Computed Poisson's ratio, bulk modulus, effective hole mass and Debye temperature across crystals of four elements

For 15 crystals of four elements, Poisson's ratio, bulk modulus, effective hole mass and Debye temperature were computed with the unnamed code at the PBEsol level and are collected below.

| crystal | structure | Poisson's ratio | bulk modulus (GPa) | hole mass (mₑ) | elastic Debye temperature (K) |
|---|---|---|---|---|---|
| ZrTi2Zn3N6 | P31m | 0.36 | 197 | 0.444 | 481.9 |
| MgCd2HgTe4 | I-4 | 0.35 | 40 | 0.155 | 155.7 |
| Zn2Cd2SeS3 | R3m | 0.34 | 65 | 0.289 | 255.4 |
| LaYV2O8 | I-4 | 0.33 | 144 | 2.161 | 467.6 |
| Y3BiSe2O4 | Amm2 | 0.33 | 88 | 0.617 | 293.0 |
| HfTiPb2O6 | P4mm | 0.32 | 124 | 0.524 | 326.7 |
| AlGa2In3P6 | P31m | 0.28 | 74 | 0.238 | 352.5 |
| BaTi2PbO6 | Fm-3m | 0.26 | 185 | 0.861 | 552.2 |
| Al2Ga4As3P3 | P3m1 | 0.26 | 77 | 0.226 | 389.7 |
| Y3Sc2GaN6 | C2/m | 0.25 | 182 | 0.422 | 622.9 |
| AlGa5As5P | P3m1 | 0.25 | 72 | 0.133 | 350.7 |
| Na4Mg4Sb3P | Cm | 0.25 | 21 | 0.247 | 229.1 |
| YSc4InN6 | Pm | 0.22 | 196 | 0.407 | 720.3 |
| GaB2SbAs2 | P3m1 | 0.21 | 96 | 0.171 | 442.5 |
| BaSrLi2Bi2 | P-3m1 | 0.19 | 31 | 0.100 | 209.7 |

The largest effective hole mass in the table belongs to LaYV2O8 (2.161 mₑ), the smallest to BaSrLi2Bi2 (0.100 mₑ). In general, effective hole mass and bulk modulus rise together in this set.

An exception is Zn2Cd2SeS3, whose effective hole mass of 0.289 mₑ exceeds that of GaB2SbAs2 (0.171 mₑ), yet whose bulk modulus (65 GPa) is lower than that of GaB2SbAs2 (96 GPa). An additional deviation involves LaYV2O8 and ZrTi2Zn3N6. Despite a larger effective hole mass of 2.161 mₑ against 0.444 mₑ for ZrTi2Zn3N6, LaYV2O8 has a bulk modulus of 144 GPa, which is lower than the value of 197 GPa for ZrTi2Zn3N6. On average, effective hole mass is 1.041 mₑ for the 4 crystals that contain oxygen and 0.257 mₑ for the rest.